# Table of mean nearest-neighbour distance and elastic constant C33 for crystals that contain zirconium

The table below gives the mean nearest-neighbour distance and elastic constant C33 of 17 crystals that contain zirconium, calculated with PBEsol in the unnamed plane-wave code.

| crystal | structure | mean nearest-neighbour distance (Å) | C33 (GPa) |
|---|---|---|---|
| MgZr2Ti | P4/mmm | 2.98 | 95.23 |
| ZrTiNb2N4 | I-4m2 | 2.17 | 676.97 |
| MgZr2BrN3 | P4/mmm | 2.24 | 260.29 |
| ZrTaCN | P4/mmm | 2.23 | 745.70 |
| Zr2HfN3 | P-3m1 | 2.25 | 442.18 |
| ZrNbCN | P3m1 | 2.23 | 572.54 |
| Zr3Ge3N8 | R-3m | 2.04 | 372.25 |
| ZrVB2 | P4/mmm | 2.28 | 449.72 |
| Zr2HfC | P6_3/mmc | 2.52 | 212.61 |
| ZrHfN2 | P6_3/mmc | 2.24 | 504.76 |
| Zr2AuRhSn2 | R3m | 2.69 | 222.58 |
| Ce2ZrS6 | P-3m1 | 2.70 | 93.56 |
| Zr2TaSiC4 | P3m1 | 2.03 | 303.32 |
| Zr2HfN3 | I4/mmm | 2.25 | 600.27 |
| ZrHfNb2N4 | P-6m2 | 2.21 | 600.92 |
| ZrAlNi2 | P6_3/mmc | 2.50 | 253.09 |
| ZrHf3Al2C2 | P3m1 | 2.44 | 259.36 |

Compare elastic constant C33 and mean nearest-neighbour distance and you find that the higher the elastic constant C33, the smaller the mean nearest-neighbour distance, in most but not all cases. Zr2HfN3 (I4/mmm) and Zr2TaSiC4 run against this: Zr2HfN3 (I4/mmm) has the higher elastic constant C33 (600.27 GPa against 303.32 GPa), yet its mean nearest-neighbour distance is larger (2.25 Å against 2.03 Å). Of all the crystals listed, MgZr2Ti has the largest mean nearest-neighbour distance (2.98 Å) and Zr2TaSiC4 the smallest (2.03 Å).